## Computed maximum atomic spin moment and distance to the site's neighbours of selected point defects in crystals that contain nitrogen

This table contains calculated values of maximum atomic spin moment and distance to the site's neighbours for 8 point defects in crystals that contain nitrogen. All calculations were done in VASP 6.6.1 using r2SCAN.

```
crystal,crystal structure,defect,max. spin moment of an atom (μB),mean distance to neighbours (Å)
InAlN2,P3m1,25% S,0.196,2.56
ZrBN2Cl,I-4m2,"O-doped, cell of 25 atoms",0.277,1.30
GaN,wurtzite,"Na-doped, cell of 36 atoms",0.304,2.23
SiGe4SnN8,C2/m,6.25% C,0.317,2.04
AlN,wurtzite,12.5% C,0.345,1.95
Sc5Al3N8,P-6m2,4.17% C,0.349,2.14
MoN,P6_3mc,"Fe-doped, cell of 32 atoms",3.099,2.17
Ga3InN4,P3m1,16.7% Mn,3.797,1.99
```

The distance to the site's neighbours is largest for InAlN2 with 25% S (2.56 Å) and smallest for O-doped ZrBN2Cl (1.30 Å). A clear trend of the distance to the site's neighbours with the maximum atomic spin moment is not found for these crystals.